**Computed volume per atom and density of elemental crystals**

Using the unnamed code with PBEsol, the volume per atom and density were calculated for 6 elemental crystals, and the table below presents them side by side.

| crystal | structure | volume per atom (Å³) | density (g/cm³) |
|---|---|---|---|
| Hg | hcp | 23.8 | 13.98 |
| Ru | P6/mmm | 13.6 | 12.30 |
| Pd | P6/mmm | 15.7 | 11.23 |
| Mn | fcc | 10.3 | 8.82 |
| C | hcp | 8.0 | 2.51 |
| Rb | I4/mmm | 86.7 | 1.64 |

The volume per atom does not appear to follow the density in any clear way for these crystals. The density of a crystal is its mean atomic mass divided by its volume per atom. With the mass in u and the volume in Å³, multiplying this ratio by 1.6605 gives the density in g/cm³. The two ends of the table in density are Hg, with 13.98 g/cm³, and Rb, with 1.64 g/cm³, the former having the highest density and the latter the lowest density.